Unnamed-code calculations with PBEsol gave the density of states near the Fermi level and change in volume per atom of the 12 point defects in crystals that contain thorium set out in the table.

```
crystal,crystal structure,defect,DOS within 0.4 eV of the Fermi level (states/eV per atom),change in volume (%)
ThIr2,cubic Laves,"Ta-doped, cell of 24 atoms",0.88,-1.46
ThPd2Si2,I4/mmm,"Ni-doped, cell of 25 atoms",0.50,-1.05
ThNi2Ge2,I4/mmm,"10% Sb, +0.75% biaxial strain in the (001) plane",0.57,1.18
ThInNi,P-62m,11.1% Pt,0.61,1.20
ThCr2B6,Immm,16.7% F,0.48,8.67
ThReB4,Cmmm,"Fe-doped, cell of 24 atoms",0.34,-1.52
ThOs2B2,Fddd,25% Ir,0.43,-0.10
ThTiB4,Cmmm,12.5% C,0.27,-2.67
Th3Na,Cu3Au type,"Zr-doped, cell of 32 atoms",1.46,-0.58
Th3Tl5,Cmcm,"Sn-doped, cell of 32 atoms",0.63,-0.16
ThNi2P2,P4/nmm,12.5% Ba,0.42,1.02
ThPt2,cubic Laves,"Lu-doped, cell of 24 atoms",0.66,-0.96
```

As far as this table goes, knowing the density of states near the Fermi level of a crystal tells one little about its change in volume per atom.